Listed below are 7 films with (11-20) faces that contain copper with their work function and density of states near the Fermi level, as obtained from LDA calculations in SIESTA 5.4.2. The geometries are those obtained from an earlier relaxation with PBEsol.

```
crystal             crystal structure                    film  work function (eV)  DOS within 0.2 eV of the Fermi level (states/eV per atom)
TiCu(11-20)                   WC type                   6.6 Å                3.44                                                       1.22
Al6Cu3Ir(11-20)                     –  8 Å, Al at the surface                4.67                                                       0.27
AlCu(11-20)                      R-3m                   6.9 Å                4.37                                                       0.35
Al3Co3Cu3Ir(11-20)                  –  8 Å, Co at the surface                4.65                                                       0.82
Al3Ga3Cu3Ir(11-20)                  –  8 Å, Ga at the surface                4.78                                                       0.27
In2NiCu2Au(11-20)                P3m1                   4.4 Å                4.59                                                       0.42
Cu4Ag3Pt(11-20)                   R3m                   6.8 Å                4.63                                                       0.32
```

Crystals with a higher density of states near the Fermi level tend to have a smaller work function. One deviation is found for Al3Co3Cu3Ir(11-20) and AlCu(11-20). The density of states near the Fermi level is 0.82 states/eV per atom for Al3Co3Cu3Ir(11-20) and 0.35 states/eV per atom for AlCu(11-20), while the work function is 4.65 eV and 4.37 eV, so the work function of Al3Co3Cu3Ir(11-20) is larger despite its higher density of states near the Fermi level.